We calculated the mean nearest-neighbour distance and ionisation energy of 11 sheets that contain magnesium with PBE, using GPAW 26.7.0, and the results are collected in the following table.

<table>
<tr><th>crystal</th><th>mean nearest-neighbour distance (Å)</th><th>ionisation energy (eV)</th></tr>
<tr><td>CaMgCl4</td><td>2.5761</td><td>8.21</td></tr>
<tr><td>MgCdCl4</td><td>2.5595</td><td>8.00</td></tr>
<tr><td>Mg2ZnCl6</td><td>2.5034</td><td>7.97</td></tr>
<tr><td>MgBeCl4</td><td>2.3361</td><td>7.96</td></tr>
<tr><td>MgSnBr6</td><td>2.6638</td><td>7.32</td></tr>
<tr><td>MgCdHg2Br8</td><td>2.7695</td><td>7.05</td></tr>
<tr><td>MgSnI4Br2</td><td>2.7885</td><td>6.58</td></tr>
<tr><td>MgI2</td><td>2.9484</td><td>6.47</td></tr>
<tr><td>Mg2SnBr6</td><td>2.7359</td><td>6.41</td></tr>
<tr><td>Mg2SnTeSe6</td><td>2.6137</td><td>5.61</td></tr>
<tr><td>MgSnO2</td><td>2.0647</td><td>5.02</td></tr>
</table>

The highest ionisation energy in the table is that of CaMgCl4, at 8.21 eV, whereas MgSnO2, at 5.02 eV, has the lowest. No clear relation between the mean nearest-neighbour distance and the ionisation energy is apparent in these data. For the 4 crystals that contain chlorine, the mean ionisation energy amounts to 8.04 eV. The remaining crystals average 6.35 eV.